This table lists distance to the site's neighbours and gap between filled and empty levels for 9 point defects in crystals that contain hydrogen. All values were calculated with PBE in the unnamed plane-wave code.

| crystal | crystal structure | defect | mean distance to neighbours (Å) | gap between filled and empty levels (eV) |
|---|---|---|---|---|
| RbNaH2O2 | Pm | Cs-doped, cell of 36 atoms | 3.2739 | 2.52 |
| Al2P3H3O9 | P6_3/m | Cl-doped, cell of 34 atoms | 2.3327 | 1.11 |
| SrHBr | P4/nmm | Te-doped, cell of 48 atoms | 3.3008 | 0.44 |
| Ba3SrH6Se12N2 | P-6 | S-doped, cell of 24 atoms | 1.6642 | 0.19 |
| Fe2PbAs2H2O10 | C2/m | 25% Pt | 2.0363 | 0.00 |
| NaHO | – | 25% P, sheet | 1.4246 | 0.00 |
| Al5HO8 | P6_3mc | Si-doped, cell of 28 atoms | 2.0312 | 0.00 |
| AgHF2 | R-3m | O-doped, cell of 32 atoms | 1.0122 | 0.00 |
| CsPH2O4 | P2_1/m | Si-doped, cell of 32 atoms | 1.6414 | 0.00 |

Where the gap between filled and empty levels is larger, the distance to the site's neighbours is usually larger too. Compare S-doped Ba3SrH6Se12N2 with Fe2PbAs2H2O10 with 25% Pt. The gap between filled and empty levels of S-doped Ba3SrH6Se12N2, 0.19 eV, is larger than the 0.00 eV of Fe2PbAs2H2O10 with 25% Pt. The distance to the site's neighbours of S-doped Ba3SrH6Se12N2, 1.6642 Å, is smaller than the 2.0363 Å of Fe2PbAs2H2O10 with 25% Pt. This goes against the tendency.